### Computed minimum direct gap, maximum zone-centre phonon frequency without LO shift and minimum optical phonon frequency for crystals that contain silicon

Each row of the table is one of 9 crystals that contain silicon, and the columns give the minimum direct gap, maximum zone-centre phonon frequency without LO shift and minimum optical phonon frequency. These values were obtained by calculation with r2SCAN in VASP.

| crystal | minimum direct gap (eV) | max. phonon at Γ, no LO shift (cm⁻¹) | min. optical phonon at Γ (cm⁻¹) |
|---|---|---|---|
| CdAgAuSiSe4 (I-4) | 0.361 | 397.1 | -27 |
| SiSn (wurtzite) | 0.447 | 348.9 | 52 |
| Si3Ge2Sn (P3m1) | 0.464 | 470.8 | 60 |
| CdSiP2 (I-42d) | 1.615 | 478.5 | 70 |
| Si3Ge (Imm2) | 0.822 | 499.2 | 80 |
| AlSiP (R3m) | 2.264 | 499.9 | 99 |
| Cd2SiO4 (I4/mmm) | 2.554 | 799.4 | 104 |
| Si3Ge (P-4m2) | 0.856 | 494.4 | 133 |
| TiNiSi (half-Heusler) | 1.540 | 341.8 | 302 |

- A crystal with a higher minimum optical phonon frequency will, more often than not, also have a larger minimum direct gap.
- Not every pair follows this rule. Si3Ge (P-4m2) has a higher minimum optical phonon frequency than CdSiP2 (133 cm⁻¹ against 70 cm⁻¹), yet its minimum direct gap is smaller: 0.856 eV against 1.615 eV.
- A second case worth looking at involves TiNiSi and AlSiP. Here TiNiSi has the higher minimum optical phonon frequency, with 302 cm⁻¹ against 99 cm⁻¹ for AlSiP. Its minimum direct gap, however, is smaller, at 1.540 eV compared with 2.264 eV for AlSiP.
- Start by finding the ends of the range. Cd2SiO4 has the largest minimum direct gap in the table, 2.554 eV, and CdAgAuSiSe4 has the smallest minimum direct gap, 0.361 eV.
- Averaged over the 3 crystals that contain germanium, the minimum direct gap is 0.714 eV, compared with 1.464 eV for the remaining crystals.

Newcomers are often puzzled by negative phonon frequencies in tables like this one. By convention, a negative entry marks an imaginary frequency, and an imaginary frequency tells us the structure cannot be stable in this form.